Films with (100) faces: band gap, ionisation energy and electron affinity

The table lists the band gap, ionisation energy and electron affinity of 13 films with (100) faces, calculated with HSEsol in the unnamed plane-wave code. Structural relaxation was done separately, with PBE.

| crystal | crystal structure | film | band gap (eV) | ionisation energy (eV) | electron affinity (eV) |
|---|---|---|---|---|---|
| SnPb4S5(100) | I4/mmm | 8.5 Å | 1.7 | 4.91 | 3.21 |
| Si2SO3(100) | – | 8 Å, S at the surface | 1.6 | 5.00 | 3.40 |
| Al9SbAs2N6(100) | – | 10 Å, Sb at the surface | 2.0 | 5.64 | 3.65 |
| La4Se3N2(100) | Pnnm | 7.2 Å | 2.2 | 5.67 | 3.52 |
| KLaHf2O6(100) | Imm2 | 5.9 Å | 4.8 | 6.31 | 1.54 |
| TiWO5(100) | Pmn2_1 | 9.5 Å | 2.4 | 7.65 | 5.26 |
| TaVO5(100) | Pmn2_1 | 9.4 Å | 3.0 | 7.70 | 4.67 |
| KAlBrF3(100) | – | 7 Å, Br at the surface | 5.7 | 7.88 | 2.19 |
| KAlHF3(100) | – | 7 Å, H at the surface | 7.0 | 8.13 | 1.17 |
| TiSiO4(100) | Cmmm | 9.4 Å | 2.1 | 8.69 | 6.59 |
| KAlClF3(100) | – | 7 Å, Cl at the surface | 6.5 | 8.79 | 2.26 |
| SiO2(100) | – | 8 Å, O at the surface | 6.4 | 10.01 | 3.56 |
| KAlF4(100) | – | 7 Å, F at the surface | 8.5 | 10.74 | 2.23 |

Of all entries, KAlF4(100) has the largest band gap and Si2SO3(100) the smallest: 8.5 eV and 1.6 eV. Band gap and ionisation energy mostly rise together: a larger band gap usually means a higher ionisation energy. This does not hold for KLaHf2O6(100) and TiSiO4(100). The band gap of KLaHf2O6(100), 4.8 eV, exceeds the 2.1 eV of TiSiO4(100), but the ionisation energy of KLaHf2O6(100) is lower: 6.31 eV against 8.69 eV.